For 10 crystals with the rock-salt structure we compute the minimum direct gaps with HSE06, using VASP, and collect the results in the table below. The crystal structures used here come from an earlier relaxation with PBEsol. Unlike the other columns, the mean atomic mass requires no calculation, since the formula determines it.

```
crystal  mean atomic mass (u)  minimum direct gap (eV)
YbTe                      150                     3.14
BaTe                      132                     2.64
AgI                       117                     3.73
YN                         51                     1.52
GaN                        42                     4.12
ScN                        29                     1.96
MgS                        28                     4.93
NaF                        21                     8.50
AlN                        20                     7.16
BN                         12                     7.31
```

The table shows a general tendency for the mean atomic mass to drop as the minimum direct gap grows. YbTe and YN depart from the trend. With a minimum direct gap of 3.14 eV, YbTe exceeds YN (1.52 eV), yet the mean atomic mass of YbTe, 150 u, is higher than that of YN, 51 u. Likewise, AgI reaches a larger minimum direct gap than ScN (3.73 eV versus 1.96 eV) and still has a higher mean atomic mass, with 117 u against 29 u. The minimum direct gap spans a range from 1.52 eV for YN to 8.50 eV for NaF. In the series BN 7.31 eV, AlN 7.16 eV, GaN 4.12 eV, one element descends its group and the minimum direct gap declines with every substitution.